Calculations with HSE06 in Quantum ESPRESSO gave band gap, ionisation energy and electron affinity for 8 films with (110) faces, as tabulated below. All structures had been relaxed with r2SCAN before these calculations.

<table>
<tr><th>crystal</th><th>crystal structure</th><th>film</th><th>band gap (eV)</th><th>ionisation energy (eV)</th><th>electron affinity (eV)</th></tr>
<tr><td>SrH2(110)</td><td>fluorite</td><td>8.3 Å</td><td>2.61</td><td>3.986</td><td>1.38</td></tr>
<tr><td>NaHS(110)</td><td>P2_1/m</td><td>8.7 Å</td><td>4.25</td><td>5.733</td><td>1.49</td></tr>
<tr><td>LiCl(110)</td><td>rock salt</td><td>3.6 Å</td><td>6.37</td><td>7.910</td><td>1.54</td></tr>
<tr><td>Ba2S3(110)</td><td>I4_1md</td><td>4.2 Å</td><td>2.77</td><td>4.837</td><td>2.07</td></tr>
<tr><td>NbN(110)</td><td>I4_1md</td><td>6.1 Å</td><td>0.65</td><td>3.036</td><td>2.39</td></tr>
<tr><td>LaVO4(110)</td><td>I4_1/amd</td><td>5.3 Å</td><td>4.84</td><td>8.165</td><td>3.33</td></tr>
<tr><td>Si(110)</td><td>Ia-3</td><td>9.3 Å, H-capped</td><td>1.18</td><td>4.897</td><td>3.72</td></tr>
<tr><td>BP(110)</td><td>zinc blende</td><td>11.2 Å</td><td>1.06</td><td>6.080</td><td>5.02</td></tr>
</table>

The table shows a tendency for band gap to be larger where ionisation energy is higher. Compare BP(110) and Ba2S3(110): BP(110) has the higher ionisation energy (6.080 eV, 4.837 eV), yet its band gap of 1.06 eV is smaller than that of Ba2S3(110), 2.77 eV. Of all entries, LiCl(110) shows the largest band gap and NbN(110) the smallest: 6.37 eV against 0.65 eV.